The distance to the site's neighbours and change in volume per atom of point defects in crystals that contain selenium

The table below lists the distance to the site's neighbours and change in volume per atom of 13 point defects in crystals that contain selenium. All values were calculated with SevenNet-0+D3(BJ) in SevenNet 0.13.0.

| crystal | crystal structure | defect | mean distance to neighbours (Å) | change in volume (%) |
|---|---|---|---|---|
| ZrHf3Se8 | P-3m1 | 12.5% I | 2.96 | 3.397 |
| InSe | P6_3/mmc | I-doped, cell of 32 atoms | 2.96 | 1.168 |
| ZnCdTeSe | Pmm2 | Cl-doped, cell of 32 atoms | 2.86 | 1.048 |
| SnSeS | P3m1 | 25% Sb | 2.75 | −0.398 |
| WSe2 | P6_3/mmc | Bi-doped, −0.5% biaxial strain in the (0001) plane, cell of 24 atoms | 2.74 | 2.168 |
| Mo2TeSe3 | P3m1 | Sc-doped, cell of 24 atoms | 2.71 | 0.633 |
| GaSe | P6_3/mmc | Te-doped, cell of 32 atoms | 2.63 | 1.098 |
| Ga4Se3S | P3m1 | Sn-doped, cell of 32 atoms | 2.62 | 0.803 |
| InBi3Se6 | Cm | Ti-doped, cell of 30 atoms | 2.61 | −2.581 |
| Ga2TeSe | P-6m2 | Sb-doped, cell of 32 atoms | 2.60 | 0.140 |
| ZrHf3Te3Se5 | Pm | P-doped, cell of 24 atoms | 2.59 | −0.027 |
| Mo4Se3S5 | P3m1 | As-doped, cell of 36 atoms | 2.55 | 0.098 |
| Cd8Se3S5 | P3m1 | 4.17% Al | 2.41 | −1.133 |

For the 4 crystals that contain sulfur, the mean distance to the site's neighbours is 2.58 Å. It is 2.74 Å for all other crystals. The distance to the site's neighbours broadly follows the change in volume per atom. Compare Sn-doped Ga4Se3S with SnSeS with 25% Sb. The change in volume per atom is 0.803 % for Sn-doped Ga4Se3S and −0.398 % for SnSeS with 25% Sb. The distance to the site's neighbours, however, is 2.62 Å for Sn-doped Ga4Se3S and 2.75 Å for SnSeS with 25% Sb, so it is smaller for Sn-doped Ga4Se3S.